Here you will find calculated values of the minimum direct gaps for 8 crystals that contain sulfur. The calculations were done with PBEsol0 in PySCF. Structural relaxation was done beforehand with rev-vdW-DF2, and the values here were calculated on those structures. Unlike the other columns, the mean atomic mass was not calculated but taken from the formula of each crystal.

```json
[
  {"crystal": "MoS2", "structure": "P6_3/mmc", "mean atomic mass (u)": 53.36, "minimum direct gap (eV)": 3.0},
  {"crystal": "Ge3SnSe2S2", "structure": "Pm", "mean atomic mass (u)": 69.83, "minimum direct gap (eV)": 2.2},
  {"crystal": "WMoS4", "structure": "P-6m2", "mean atomic mass (u)": 68.01, "minimum direct gap (eV)": 2.6},
  {"crystal": "HfS2", "structure": "P6_3/mmc", "mean atomic mass (u)": 80.87, "minimum direct gap (eV)": 2.4},
  {"crystal": "Ge2Sn2Te2SeS", "structure": "Pm", "mean atomic mass (u)": 93.61, "minimum direct gap (eV)": 1.2},
  {"crystal": "Ge4Te2SeS", "structure": "Pm", "mean atomic mass (u)": 82.09, "minimum direct gap (eV)": 1.5},
  {"crystal": "Ge2Sn2Se3S", "structure": "Pm", "mean atomic mass (u)": 81.46, "minimum direct gap (eV)": 1.9},
  {"crystal": "WMoTe3S", "structure": "P3m1", "mean atomic mass (u)": 115.77, "minimum direct gap (eV)": 1.4}
]
```

Of all crystals in the table, MoS2 has the largest minimum direct gap (3.0 eV) and Ge2Sn2Te2SeS the smallest (1.2 eV). Crystals with a higher mean atomic mass mostly have a smaller minimum direct gap, though not in every case.

HfS2 and Ge3SnSe2S2 go against this tendency. The mean atomic mass of HfS2 (80.87 u) is higher than that of Ge3SnSe2S2 (69.83 u), yet its minimum direct gap (2.4 eV) is larger than the minimum direct gap of Ge3SnSe2S2 (2.2 eV). Averaged over the 3 crystals that contain tellurium, the minimum direct gap is 1.4 eV. For the remaining crystals the mean is 2.4 eV. With a mean atomic mass of 80.87 u for HfS2 and 82.09 u for Ge4Te2SeS, the two are close in this respect. Their minimum direct gap, however, differs clearly, at 2.4 eV against 1.5 eV.